Calculated effective hole masses of crystals that contain tungsten

The following table contains effective hole masses for 11 crystals that contain tungsten. The values were calculated with SIESTA at the LDA level. Prior to these calculations, all structures were relaxed using PBE+D3(BJ). No calculation is required for the mean atomic mass, which is determined by the formula.

<table>
<tr><th>crystal</th><th>structure</th><th>hole mass (mₑ)</th><th>mean atomic mass (u)</th></tr>
<tr><td>WMoSeS3</td><td>Cm</td><td>0.72</td><td>75.8</td></tr>
<tr><td>W2SeS3</td><td>P2/m</td><td>0.67</td><td>90.5</td></tr>
<tr><td>W2SeS3</td><td>Pmn2_1</td><td>0.67</td><td>90.5</td></tr>
<tr><td>WMoTeSeS2</td><td>P3m1</td><td>0.88</td><td>91.7</td></tr>
<tr><td>WMo3Se8</td><td>Pmm2</td><td>0.89</td><td>92.0</td></tr>
<tr><td>W4Se3S5</td><td>P3m1</td><td>0.80</td><td>94.4</td></tr>
<tr><td>WSeS</td><td>R3m</td><td>0.69</td><td>98.3</td></tr>
<tr><td>W2TeS3</td><td>Pmn2_1</td><td>0.81</td><td>98.6</td></tr>
<tr><td>W3MoSe6S2</td><td>P3m1</td><td>0.98</td><td>98.8</td></tr>
<tr><td>WMoSe4</td><td>Pmma</td><td>0.89</td><td>99.3</td></tr>
<tr><td>W2Mo2TeSe7</td><td>Pm</td><td>0.92</td><td>103.3</td></tr>
</table>

Although WSeS and WMoSe4 have almost equal mean atomic masses, 98.3 u and 99.3 u, their effective hole masses are clearly different, at 0.69 mₑ and 0.89 mₑ. The effective hole mass is mostly larger where the mean atomic mass is higher. Against this trend, the effective hole mass of WSeS (0.69 mₑ) is smaller than that of WMoTeSeS2 (0.88 mₑ), even though the mean atomic mass of WSeS (98.3 u) is higher than that of WMoTeSeS2 (91.7 u). The tendency is likewise not followed by W2TeS3 and WMo3Se8. The higher mean atomic mass is found for W2TeS3 (98.6 u, compared with 92.0 u for WMo3Se8), while the effective hole mass of W2TeS3, 0.81 mₑ, is smaller than that of WMo3Se8, 0.89 mₑ. The 6 crystals that contain molybdenum have a mean effective hole mass of 0.88 mₑ, the others one of 0.73 mₑ.